### Table of work function and density of states near the Fermi level for films that contain ruthenium

Below are 13 films that contain ruthenium with their work function and density of states near the Fermi level. The values come from calculations with HSE06, run in the unnamed plane-wave code. The structures come from an earlier relaxation with r2SCAN.

| crystal | crystal structure | film | work function (eV) | DOS within 0.2 eV of the Fermi level (states/eV per atom) |
|---|---|---|---|---|
| Zn3Ru(100) | I4/mmm | 7.4 Å | 4.155 | 0.4 |
| Nb8Ru(101) | I4/mmm | 9.2 Å | 3.638 | 0.7 |
| RuSn2(100) | I4/mcm | 15.9 Å | 4.322 | 0.5 |
| Ta5RuW4(110) | P4/mmm | 6.8 Å | 4.907 | 0.8 |
| RuO3(11-20) | P6_322 | 7.1 Å | 7.003 | 0.3 |
| Al5CoRu4(110) | P4/mmm | 8.3 Å | 4.863 | 0.5 |
| Nb7Ru(100) | I4/mmm | 4.6 Å | 4.421 | 1.0 |
| Al5Co4Ru(110) | P4/mmm | 8.1 Å | 4.746 | 0.4 |
| TiRu2Si(110) | Heusler | 6.3 Å | 4.368 | 0.3 |
| VRu(110) | CsCl type | 12.6 Å | 4.587 | 0.9 |
| TiAl5Ru6(010) | Cmmm | 6.3 Å | 4.755 | 0.4 |
| Ti4AlRu5(101) | P4/mmm | 6.0 Å | 3.462 | 0.3 |
| Al3Ru4Mo(100) | I4/mmm | 10.6 Å | 4.828 | 0.4 |

The work function ranges from 3.462 eV for Ti4AlRu5(101) to 7.003 eV for RuO3(11-20). No clear tendency connects the density of states near the Fermi level with the work function in these crystals.